This entry records mean nearest-neighbour distance and maximum atomic spin moment of 10 crystals that contain manganese. The values were calculated with PBE, using VASP.

```
crystal      structure  mean nearest-neighbour distance (Å)  max. spin moment of an atom (μB)
VMnB4             Pmmm                               1.9020                              1.71
MnO2             Fd-3m                               1.9221                              2.85
MnZnGaCoN         Pmmm                               2.1026                              2.83
BaSrMn2O6        Fm-3m                               2.1088                              2.70
MnFe3             P2/m                               2.4253                              2.18
Mn4AlCuSe8       F-43m                               2.4590                              3.78
MnNi2Pt           Pmmm                               2.5904                              3.47
MnIn4Ni8Re3      Pm-3m                               2.6031                              3.78
Mn3Fe2Pt3        P-4m2                               2.6595                              3.48
MnSn            P4/mmm                               2.9403                              3.35
```

On the whole, a larger maximum atomic spin moment went with a larger mean nearest-neighbour distance in this table. Mn4AlCuSe8 and MnSn did not fit the tendency. Mn4AlCuSe8 had the larger maximum atomic spin moment, 3.78 μB against 3.35 μB, and still the smaller mean nearest-neighbour distance, 2.4590 Å against 2.9403 Å.